8 calcium-doped crystals, each with its change in volume per atom and distance to the site's neighbours. The numbers come from my PET-MAD-S 1.6 calculations in UPET.

| crystal | crystal structure | defect | change in volume (%) | mean distance to neighbours (Å) |
|---|---|---|---|---|
| BaZn2 | Imma | Ca-doped, cell of 24 atoms | −9.738 | 3.66 |
| LaPd2Sb2 | P4/nmm | Ca-doped, cell of 30 atoms | −0.158 | 3.58 |
| SrGa2 | P6/mmm | Ca-doped, cell of 24 atoms | −1.193 | 3.40 |
| LaIn3 | Cu3Au type | Ca-doped, cell of 32 atoms | −0.352 | 3.31 |
| SrGe2 | CdI2 type | Ca-doped, cell of 27 atoms | −1.043 | 3.12 |
| LaB6 | Pm-3m | Ca-doped, cell of 56 atoms | −0.241 | 3.06 |
| YB6 | Pm-3m | Ca-doped, cell of 28 atoms | 1.059 | 3.00 |
| NaLiAg2Cl4 | Pmm2 | Ca-doped, cell of 32 atoms | 2.313 | 2.75 |

The change in volume per atom is largest for Ca-doped NaLiAg2Cl4, with 2.313 %, and smallest for Ca-doped BaZn2, with −9.738 %. A larger change in volume per atom tends to go with a smaller distance to the site's neighbours, though not in every case. Compare Ca-doped LaPd2Sb2 and Ca-doped SrGe2. The change in volume per atom of Ca-doped LaPd2Sb2 is larger (−0.158 % against −1.043 %), but its distance to the site's neighbours, 3.58 Å, is larger than that of Ca-doped SrGe2, 3.12 Å.